The table below gives the band gap and surface energy of 7 films with (11-20) faces, calculated with PBE in VASP.

| crystal | crystal structure | film | band gap (eV) | surface energy (J/m²) |
|---|---|---|---|---|
| Ga2CO(11-20) | P3m1 | 10.0 Å | 0.000 | 1.021 |
| EuCuO2(11-20) | R-3m | 3.7 Å | 0.000 | 0.590 |
| CaZrCu2Sn2(11-20) | R3m | 9.0 Å | 0.000 | 1.203 |
| LaCuAg(11-20) | P-6m2 | 9.2 Å | 0.000 | 0.965 |
| Co4Ni2Rh(11-20) | R3m | 5.1 Å | 0.000 | 2.216 |
| In2AsP(11-20) | P3m1 | 10.7 Å | 0.962 | 0.430 |
| MgTe(11-20) | wurtzite | 4.6 Å | 2.950 | 0.258 |

On the whole, a higher surface energy goes with a smaller band gap. At 2.216 J/m², the surface energy of Co4Ni2Rh(11-20) is the highest in the table. The surface energy of MgTe(11-20), at 0.258 J/m², is the lowest.